For 16 crystals that contain vanadium, the formation energy and volume per atom were calculated with r2SCAN in the unnamed code and collected in the table below.

| crystal | formation energy (eV/atom) | volume per atom (Å³) |
|---|---|---|
| VMoC2 (R3m) | 0.158 | 12.020 |
| VNi4Mo (Pmmn) | -0.142 | 11.556 |
| TiVSi (P4/nmm) | -0.408 | 14.255 |
| VRe (CsCl type) | -0.441 | 13.784 |
| VPdPt (Fddd) | -0.464 | 14.245 |
| Ta2VC3 (Immm) | -0.662 | 10.491 |
| Ta2VC3 (P-3m1) | -0.664 | 10.431 |
| Ta3VC4 (Pm-3m) | -0.672 | 10.681 |
| VMoN (I4_1md) | -0.676 | 11.108 |
| HfVB2 (Pmn2_1) | -0.759 | 10.950 |
| Ta3Nb2VN6 (P3) | -1.300 | 11.059 |
| Ta5VN6 (Cm) | -1.306 | 11.035 |
| HfNbVN3 (I4mm) | -1.390 | 10.574 |
| Na2V2S3O3 (R3m) | -1.535 | 14.616 |
| V3MoO8 (C2/m) | -2.497 | 10.198 |
| HfVF6 (Fm-3m) | -3.688 | 16.754 |

In this set, the volume per atom did not follow the formation energy in any clear way. Of the crystals in the table, 3 contain hafnium. Their mean formation energy was -1.946 eV/atom, against -0.816 eV/atom for the others. The formation energy ranged from -3.688 eV/atom for HfVF6 to 0.158 eV/atom for VMoC2.